# Crystals of the WC type and their calculated formation energy, Fermi velocity and lattice parameter c

I used the unnamed code with r2SCAN to calculate the formation energy, Fermi velocity and lattice parameter c of 11 crystals of the WC type, and the table lists the results. The mean atomic mass follows directly from the formula and does not depend on the calculations.

\begin{tabular}{lrrrr}
\hline
crystal & formation energy (eV/atom) & mean Fermi velocity (×10⁵ m/s) & mean atomic mass (u) & c (Å) \\
\hline
AuRu & 0.55 & 3.328 & 149.0 & 4.6448 \\
MnCo & 0.40 & 3.220 & 56.9 & 3.9123 \\
NbCu & 0.26 & 5.288 & 78.2 & 4.6458 \\
TiCu & 0.15 & 2.897 & 55.7 & 4.5170 \\
InP & 0.11 & 8.785 & 72.9 & 3.4042 \\
AuPt & 0.04 & 8.064 & 196.0 & 4.8297 \\
CuAu & 0.04 & 11.772 & 130.3 & 4.2687 \\
CaEu & -0.03 & 3.225 & 96.0 & 6.5718 \\
AlP & -0.14 & 12.331 & 29.0 & 3.0269 \\
TiTe & -0.72 & 2.031 & 87.7 & 3.6347 \\
YTe & -1.50 & 2.748 & 108.3 & 4.0407 \\
\hline
\end{tabular}

Among these crystals, the Fermi velocity reaches its maximum of 12.331 ×10⁵ m/s for AlP and its minimum of 2.031 ×10⁵ m/s for TiTe. Sorting the crystals by Fermi velocity does not bring their formation energies into any recognizable pattern.